Using VASP with r2SCAN+rVV10, we obtained the densities of states near the Fermi level of 8 crystals that contain antimony, listed in the table below. Before these calculations, each structure was relaxed with rVV10. The mean atomic mass comes straight from the formula. It is not an output of the calculations.

| crystal | structure | mean atomic mass (u) | DOS within 0.2 eV of the Fermi level (states/eV per atom) |
|---|---|---|---|
| NbSbTe4 | P-6m2 | 120.84 | 0.782 |
| NbSbSe4 | P-6m2 | 88.43 | 0.780 |
| NbSbS4 | P-6m2 | 57.15 | 0.694 |
| TaSbS4 | P-6m2 | 71.83 | 0.602 |
| BSbN2 | Pmma | 40.15 | 0.437 |
| BSbN2 | P-6m2 | 40.15 | 0.394 |
| VSbS4 | P-6m2 | 50.16 | 0.356 |
| B3SbN4 | P-6m2 | 26.28 | 0.289 |

Which crystal has the highest density of states near the Fermi level? It is NbSbTe4, at 0.782 states/eV per atom. The lowest belongs to B3SbN4, at 0.289 states/eV per atom. Now compare density of states near the Fermi level and mean atomic mass. Crystals with a higher density of states near the Fermi level mostly have a higher mean atomic mass as well. This is a tendency, not a strict rule. The trend does not hold for every pair. Compare BSbN2 (Pmma) with VSbS4. The density of states near the Fermi level of BSbN2 (Pmma) is 0.437 states/eV per atom, that of VSbS4 is 0.356 states/eV per atom. But the mean atomic mass of BSbN2 (Pmma) is lower, at 40.15 u against 50.16 u. Here is a simple series: NbSbS4 0.694 states/eV per atom, NbSbSe4 0.780 states/eV per atom, NbSbTe4 0.782 states/eV per atom. Going down the group, the density of states near the Fermi level increases every time.